## Calculated formation energy and mean nearest-neighbour distance of crystals that contain gallium

For 10 crystals that contain gallium, the formation energy and mean nearest-neighbour distance were calculated with PBE+D3 using VASP, and the results are collected in the following table. The mean atomic mass listed in the table is obtained from the formula, not from the calculations.

| crystal | structure | formation energy (eV/atom) | mean atomic mass (u) | mean nearest-neighbour distance (Å) |
|---|---|---|---|---|
| GaInCu2O4 | P-3m1 | -1.22 | 47 | 1.922 |
| GaCuO2 | P3m1 | -1.06 | 41 | 1.916 |
| Al3Ga2InN6 | P31m | -0.88 | 35 | 1.928 |
| Ga2SeS | R3m | -0.65 | 63 | 2.414 |
| Al3Ga2InP6 | P31m | -0.50 | 43 | 2.383 |
| GaAl3As4 | P-43m | -0.45 | 56 | 2.467 |
| Ga6PN5 | P3m1 | -0.39 | 43 | 1.991 |
| GaIn3As4 | P-43m | -0.26 | 89 | 2.561 |
| Ga4In2SbAs5 | P3m1 | -0.24 | 84 | 2.538 |
| Ga3Te4 | Fd-3m | -0.18 | 103 | 2.733 |

In these crystals, a higher formation energy generally goes along with a larger mean nearest-neighbour distance. A counterexample is provided by Ga6PN5, whose formation energy of -0.39 eV/atom is higher than the -0.65 eV/atom of Ga2SeS, while its mean nearest-neighbour distance of 1.991 Å is smaller than that of Ga2SeS, which is 2.414 Å. The mean nearest-neighbour distance ranges from 1.916 Å for GaCuO2 to 2.733 Å for Ga3Te4.